Films with (100) faces that contain boron and their density of states near the Fermi level, surface energy and work function

The density of states near the Fermi level, surface energy and work function shown here for 8 films with (100) faces that contain boron were obtained by calculation, with PBE as the method and VASP 6.6.1 as the program.

| crystal | crystal structure | film | DOS within 0.2 eV of the Fermi level (states/eV per atom) | surface energy (J/m²) | work function (eV) |
|---|---|---|---|---|---|
| CoB(100) | Pnma | 7.7 Å | 0.734 | 3.0 | 4.3 |
| Ni2B(100) | I4/mcm | 7.5 Å | 0.699 | 2.6 | 4.4 |
| Mn2AlB2(100) | Cmmm | 5.8 Å | 0.635 | 3.1 | 4.5 |
| FeNiB2(100) | I-4m2 | 7.4 Å | 0.575 | 2.8 | 4.9 |
| YNi2B2C(100) | I4/mmm | 5.3 Å | 0.549 | 2.1 | 4.0 |
| Ta3B2(100) | P4/mbm | 9.3 Å | 0.524 | 3.3 | 4.2 |
| NiPdB(100) | Pmn2_1 | 7.7 Å | 0.516 | 2.0 | 5.0 |
| MnCrB8(100) | C2/m | 8.1 Å | 0.267 | 3.8 | 5.4 |

Between the surface energy and the work function there is no clear relation in this table.